# The density, maximum zone-centre phonon frequency without LO shift and minimum optical phonon frequency of crystals that contain aluminium

The table below collects the density, maximum zone-centre phonon frequency without LO shift and minimum optical phonon frequency of 10 crystals that contain aluminium, all of them calculated with PBEsol in Quantum ESPRESSO 7.5.

```
crystal     structure  density (g/cm³)  max. phonon at Γ, no LO shift (cm⁻¹)  min. optical phonon at Γ (cm⁻¹)
YAl2N3           Immm            4.850                                 651.3                             -210
KAlSiO4          P31c            2.601                                1101.7                              -30
AlInAs2           R3m            4.761                                 347.9                               53
Al3GaSb4        P-43m            4.560                                 325.2                               56
AlGaInP3         Imm2            3.861                                 427.1                               73
Al3NiCu2        P-3m1            5.954                                 336.7                              115
ScAl2GaN4          Pm            4.025                                 738.2                              147
CaAlSiH          P3m1            2.387                                1189.1                              183
HfAl3      Cu3Au type            6.464                                 319.9                              200
AlB2           P6/mmm            3.172                                 984.9                              297
```

The highest density in the table belongs to HfAl3 and the lowest to CaAlSiH, the two values being 6.464 g/cm³ and 2.387 g/cm³. Comparing the maximum zone-centre phonon frequency without LO shift with the density, one finds that a higher maximum zone-centre phonon frequency without LO shift goes with a lower density in most of the table. A departure from this tendency is seen for YAl2N3 and Al3GaSb4. Of the two, YAl2N3 has the higher maximum zone-centre phonon frequency without LO shift, 651.3 cm⁻¹ compared with 325.2 cm⁻¹, whereas its density, 4.850 g/cm³, is higher than the 4.560 g/cm³ of Al3GaSb4. With respect to maximum zone-centre phonon frequency without LO shift, Al3GaSb4 and HfAl3 are almost alike, at 325.2 cm⁻¹ and 319.9 cm⁻¹, yet the density is 4.560 g/cm³ for the one and 6.464 g/cm³ for the other.

In the table of phonon frequencies that follows, a negative entry stands for an imaginary frequency, and its presence indicates that the structure is not stable in the form considered here.